Here we compare 6 point defects in crystals that contain sulfur. For each one the table gives the density of states near the Fermi level and distance to the site's neighbours. The values come from r2SCAN+SOC calculations in the unnamed plane-wave code.

| crystal | crystal structure | defect | DOS within 0.4 eV of the Fermi level (states/eV per atom) | mean distance to neighbours (Å) |
|---|---|---|---|---|
| PaSO | half-Heusler | As-doped, cell of 24 atoms | 1.13 | 2.75 |
| TiS | NiAs type | 12.5% Se | 0.63 | 2.56 |
| NbS | NiAs type | Cl-doped, cell of 36 atoms | 0.61 | 2.73 |
| ScS | rock salt | Te-doped, cell of 32 atoms | 0.54 | 2.82 |
| HfTaNb2S8 | – | Te-doped, sheet, cell of 36 atoms | 0.37 | 2.80 |
| Ir3S8 | R-3 | Cl-doped, cell of 33 atoms | 0.14 | 2.50 |

The density of states near the Fermi level ranges from 0.14 states/eV per atom for Cl-doped Ir3S8 to 1.13 states/eV per atom for As-doped PaSO. In this table the density of states near the Fermi level and the distance to the site's neighbours show no clear relation.